Computed density of states near the Fermi level and volume per atom of crystals of space group R-3m

The table lists the density of states near the Fermi level and volume per atom of 7 crystals of space group R-3m, calculated at the optB88-vdW level with CP2K.

```
crystal  DOS within 0.2 eV of the Fermi level (states/eV per atom)  volume per atom (Å³)
ZrTaC2                                                       0.285                  12.0
Hf2SiC                                                       0.365                  15.6
WMoC2                                                        0.587                  10.5
TiMoC2                                                       0.342                  10.2
TiTaC2                                                       0.300                  10.7
AlCd                                                         0.380                  20.8
HfTaC2                                                       0.278                  11.7
```

A comparison of the volume per atom with the density of states near the Fermi level yields no discernible pattern across this set. Substitution down a single group, as in TiTaC2 0.300 states/eV per atom, ZrTaC2 0.285 states/eV per atom, HfTaC2 0.278 states/eV per atom, lowers the density of states near the Fermi level at each step. Of all entries, WMoC2 shows the highest density of states near the Fermi level, 0.587 states/eV per atom, whereas the density of states near the Fermi level of HfTaC2, 0.278 states/eV per atom, is the lowest.